### Crystals that contain magnesium: formation energy, volume per atom and band gap

The table lists formation energy, volume per atom and band gap for 13 crystals that contain magnesium. All values were calculated with LDA in SIESTA 5.4.2.

| crystal | structure | formation energy (eV/atom) | volume per atom (Å³) | band gap (eV) |
|---|---|---|---|---|
| MgN2 | I4/mmm | -0.2841 | 9.51 | 0.0 |
| CaMgS2 | P4/mmm | -2.0145 | 19.60 | 2.0 |
| Mg3Sn | Cu3Au type | -0.1870 | 21.40 | 0.0 |
| Mg5CdO6 | P-6m2 | -2.7826 | 11.77 | 1.9 |
| MgSnSeC | R3m | 0.4316 | 21.46 | 0.0 |
| CaMgAsI | Pmm2 | -1.0323 | 34.69 | 1.1 |
| MgZn3Sb2S | P4/mmm | 0.1315 | 22.95 | 0.0 |
| NaMgF3 | cubic perovskite | -3.6079 | 11.40 | 6.0 |
| Mg3SnO4 | Cm | -2.6101 | 13.13 | 2.1 |
| Mg3Zn2S5 | I4/mmm | -1.2646 | 16.50 | 0.6 |
| MgCdS2 | P4/mmm | -1.1528 | 18.35 | 0.0 |
| MgSnN2 | P3m1 | -0.6653 | 14.02 | 0.0 |
| MgZn5Te5S | P3m1 | -0.4059 | 26.34 | 0.7 |

Formation energy and band gap tend to move in opposite directions. Where the formation energy is higher, the band gap is mostly smaller. MgZn5Te5S goes against this: its formation energy is higher than that of MgCdS2 (-0.4059 eV/atom against -1.1528 eV/atom), yet its band gap is larger (0.7 eV against 0.0 eV).

Measured band gaps are usually larger than those from LDA.